The table holds maximum atomic spin moment, density of states near the Fermi level and degree of spin polarisation near the Fermi level for 12 crystals that contain cobalt. The values come from WC calculations run in SIESTA. Before these calculations, each structure was relaxed with PBEsol. Mean atomic mass comes from the formula alone, not from the calculations.

| crystal | max. spin moment of an atom (μB) | mean atomic mass (u) | DOS within 0.2 eV of the Fermi level (states/eV per atom) | degree of spin polarisation (%) |
|---|---|---|---|---|
| Co2Pd (P4/mmm) | 1.97 | 74.76 | 1.761 | 84.6 |
| Co2Ag (P4/mmm) | 1.85 | 75.25 | 1.751 | 81.4 |
| CoNi6Pt (R-3m) | 1.88 | 75.77 | 1.581 | 66.8 |
| YCo5 (P6/mmm) | 1.45 | 63.93 | 1.528 | 76.6 |
| Mn2Fe2Co (C2/m) | 2.29 | 56.10 | 1.294 | 18.6 |
| Co3Pd (P-6m2) | 1.72 | 70.80 | 0.977 | 68.0 |
| Al3Co3Ni2 (P4mm) | 1.21 | 46.89 | 0.961 | 51.8 |
| CaCoNiAs2 (I-4m2) | 0.61 | 61.51 | 0.794 | 33.0 |
| La2CoCuSb4 (P-4m2) | 0.87 | 110.92 | 0.668 | 35.2 |
| La2VCoS6 (P4/mmm) | 1.13 | 58.01 | 0.666 | 76.5 |
| ZnCoPb2S4 (P4/mmm) | 1.49 | 83.37 | 0.578 | 76.9 |
| LaCo2As2 (I4/mmm) | 0.79 | 81.32 | 0.546 | 2.8 |

Where the density of states near the Fermi level is higher, the maximum atomic spin moment is mostly larger too. An exception: Co2Ag, with density of states near the Fermi level 1.751 states/eV per atom, has a maximum atomic spin moment of 1.85 μB, while Mn2Fe2Co, with density of states near the Fermi level 1.294 states/eV per atom, has 2.29 μB. So Co2Ag has the higher density of states near the Fermi level, but its maximum atomic spin moment is smaller.